**Table of lattice parameter a and bulk modulus for crystals of space group Fm-3m that contain oxygen**

The following table summarises lattice parameter a and bulk modulus for 13 crystals of space group Fm-3m that contain oxygen. The values were computed in the unnamed plane-wave code at the PBEsol level.

| crystal | a (Å) | bulk modulus (GPa) |
|---|---|---|
| Ba2TiSiO6 | 7.731 | 193 |
| KBaV2O6 | 7.675 | 193 |
| Ba2TiTaO6 | 8.050 | 181 |
| SrNb2PbO6 | 8.057 | 193 |
| LiInW2O6 | 7.826 | 224 |
| Ba2SbPO6 | 8.044 | 153 |
| BaSrHf2O6 | 8.265 | 170 |
| BaSrTi2O6 | 7.865 | 183 |
| Sr2VReO6 | 7.748 | 196 |
| SrCaTi2O6 | 7.734 | 188 |
| Ba2ZrPdO6 | 8.133 | 167 |
| Ba2FePbO6 | 8.181 | 135 |
| BaSrZr2O6 | 8.312 | 164 |

- Values of the bulk modulus range from 135 GPa for Ba2FePbO6 to 224 GPa for LiInW2O6.
- On the whole, the bulk modulus is lower where the lattice parameter a is larger, although the tendency is not strict.
- An exception is seen for SrNb2PbO6 and BaSrTi2O6: SrNb2PbO6 has the larger lattice parameter a of the two (8.057 Å against 7.865 Å), yet its bulk modulus is higher (193 GPa against 183 GPa).
- If the table is divided, the 9 crystals that contain barium give a mean bulk modulus of 171 GPa, and the others give 200 GPa.

Some of the crystals considered exist only on paper. Calculations of this kind do not settle whether all of them can be made.